Progress table: minimum optical phonon frequency and lattice parameter b of crystals of space group Cmmm that contain nitrogen

Below are the minimum optical phonon frequency and lattice parameter b for 7 crystals of space group Cmmm that contain nitrogen. I obtained every value from HSE06 calculations run in the unnamed code.

| crystal | min. optical phonon at Γ (cm⁻¹) | b (Å) |
|---|---|---|
| Hf2TiN | 97.67 | 9.2437 |
| HfMo2N | 99.45 | 8.2097 |
| HfW2N | 99.73 | 8.1595 |
| Hf2TaN | 113.35 | 8.9373 |
| ZrHf2N | 114.63 | 9.1181 |
| Hf2NbN | 116.54 | 8.9906 |
| HfTi2N | 147.76 | 8.4178 |

Among these results, HfW2N has the smallest lattice parameter b (8.1595 Å) and Hf2TiN the largest lattice parameter b (9.2437 Å). The values of lattice parameter b do not follow the minimum optical phonon frequency in any obvious way.